**Outward shift of the neighbours and maximum shift of a host atom across a set of point defects in crystals that contain nitrogen**

Using tblite with GFN1-xTB, the outward shift of the neighbours and maximum shift of a host atom were calculated for 10 point defects in crystals that contain nitrogen, and the results are collected in the table below.

```
crystal,crystal structure,defect,mean outward shift of neighbours (Å),max. shift of a host atom (Å)
Ti4CN3,R-3m,"C-on-N antisite (site 2 of 2), cell of 32 atoms",0.00,0.0
B3AsN2,Imm2,"As-on-B antisite (3-fold site), cell of 30 atoms",0.42,0.6
Ti4C3N,Pm-3m,"Ti vacancy (next to 6 C), cell of 31 atoms",0.04,0.0
Ti2CN,R-3m,"N-on-C antisite, cell of 28 atoms",0.01,0.0
B3PN2,Cm,"P-on-N antisite (site 4 of 4), cell of 36 atoms",0.23,0.3
TiN,NiAs type,"Ti vacancy, cell of 35 atoms",0.13,0.1
V4C3N,Pm-3m,"C vacancy, cell of 31 atoms",-0.07,0.1
HfTi3N4,P4/mmm,"N vacancy (next to 1 Hf and 5 Ti), cell of 31 atoms",-0.06,0.1
AlB5P3N3,Cm,"N-on-P antisite (site 2 of 3), cell of 36 atoms",-0.29,1.0
BN,R3m,"B-on-N antisite, cell of 64 atoms",0.12,0.4
```

In this table, there is no clear relation between the maximum shift of a host atom and the outward shift of the neighbours. Looking at the outward shift of the neighbours, the two ends of the range are the As-on-B antisite in B3AsN2 with 0.42 Å and the N-on-P antisite in AlB5P3N3 with -0.29 Å.